Data: change in volume per atom and maximum gap near the Fermi level of point defects in crystals that contain germanium

The table lists change in volume per atom and maximum gap near the Fermi level for 9 point defects in crystals that contain germanium, calculated with r2SCAN in the unnamed code.

| crystal | crystal structure | defect | change in volume (%) | max. gap near the Fermi level (eV) |
|---|---|---|---|---|
| Si7Ge | Pmm2 | P-doped, cell of 32 atoms | -1.17 | 0.665 |
| Si4Ge3 | R3m | 4.17% P | -0.44 | 0.299 |
| Si3Ge5 | P3m1 | 5% Ga | 0.02 | 0.366 |
| SiGe4 | R-3m | P-doped, cell of 70 atoms | 0.37 | 0.533 |
| Si3Ge | R3m | 4.17% Ga, +1% biaxial strain in the (0001) plane | 0.41 | 0.650 |
| ZnGeAs2 | I-42d | In-doped, cell of 40 atoms | 1.02 | 0.570 |
| Mg2GeO4 | spinel | Se-doped, cell of 56 atoms | 3.57 | 2.396 |
| Si3GeO8 | Immm | Bi-doped, cell of 48 atoms | 4.12 | 2.223 |
| In2Ge2O7 | Fd-3m | Te-doped, cell of 44 atoms | 6.60 | 0.356 |

Maximum gap near the Fermi level: maximum 2.396 eV (Se-doped Mg2GeO4), minimum 0.299 eV (Si4Ge3 with 4.17% P). Change in volume per atom and maximum gap near the Fermi level show no clear relation in this table. Mean maximum gap near the Fermi level: 1.658 eV for the 3 crystals that contain oxygen, 0.514 eV for the rest.